**Calculated bulk modulus and elastic constant C44 of crystals of space group I4_1md**

We calculated the bulk modulus and elastic constant C44 of 12 crystals of space group I4_1md using PET-MAD-S 1.6 as implemented in UPET 0.3.1. The table below collects the values.

\begin{tabular}{lrr}
\hline
crystal & bulk modulus (GPa) & C44 (GPa) \\
\hline
Ga2TeS2 & 31.54 & 23.7 \\
NaLuSeS & 53.80 & 32.4 \\
B2TeS2 & 72.27 & 64.8 \\
LuAgSeS & 75.58 & 22.0 \\
NbBi & 121.20 & 57.4 \\
TaAs & 150.71 & 81.9 \\
NbAs & 154.56 & 91.5 \\
NbP & 168.88 & 97.2 \\
TaGe & 169.44 & 132.8 \\
TaP & 169.52 & 97.0 \\
MoP & 193.14 & 111.2 \\
NbN & 297.81 & 194.8 \\
\hline
\end{tabular}

At one end of the range was NbN, with a bulk modulus of 297.81 GPa. At the other was Ga2TeS2, with 31.54 GPa. Crystals with a higher bulk modulus mostly had a higher elastic constant C44 as well. The tendency did not hold for LuAgSeS and NaLuSeS. Although LuAgSeS had the higher bulk modulus, 75.58 GPa against 53.80 GPa, its elastic constant C44 was lower (22.0 GPa against 32.4 GPa). Along the series NbN 297.81 GPa, NbP 168.88 GPa, NbAs 154.56 GPa, in which one element moved down a group of the periodic table, the bulk modulus fell at every step.